**Crystals of space group Fmmm: minimum optical phonon frequency, volume per atom and bulk modulus**

Calculated with MACE-MPA-0 in MACE 0.3.16, the minimum optical phonon frequency, volume per atom and bulk modulus of 11 crystals of space group Fmmm are collected in the table below.

| crystal | min. optical phonon at Γ (cm⁻¹) | volume per atom (Å³) | bulk modulus (GPa) |
|---|---|---|---|
| W2MoSi6 | 118 | 13.5 | 288.1 |
| CoMo2 | 97 | 13.9 | 241.0 |
| HfTaSi | 70 | 17.3 | 179.3 |
| Cr2Mo5 | 67 | 14.7 | 299.1 |
| Mn2Fe3 | 60 | 11.2 | 102.0 |
| AlW2 | 59 | 15.4 | 234.7 |
| Fe2Co3Pt3 | 48 | 13.3 | 215.9 |
| HfCoW | 44 | 15.7 | 170.4 |
| AgW2 | 34 | 16.4 | 154.8 |
| Al2Co3Pt3 | 16 | 13.5 | 207.2 |
| CsSnPbBr5 | -51 | 37.5 | 10.2 |

In most cases, the crystals whose bulk modulus is higher also have a higher minimum optical phonon frequency. Not every pair follows this. For Al2Co3Pt3, the bulk modulus is higher than for Mn2Fe3 (207.2 GPa against 102.0 GPa), but the minimum optical phonon frequency is lower (16 cm⁻¹ against 60 cm⁻¹). The 3 crystals that contain molybdenum have a mean bulk modulus of 276.1 GPa, the others one of 159.3 GPa. Imaginary phonon frequencies are listed as negative values in this table. Any such entry means the structure is unstable as given.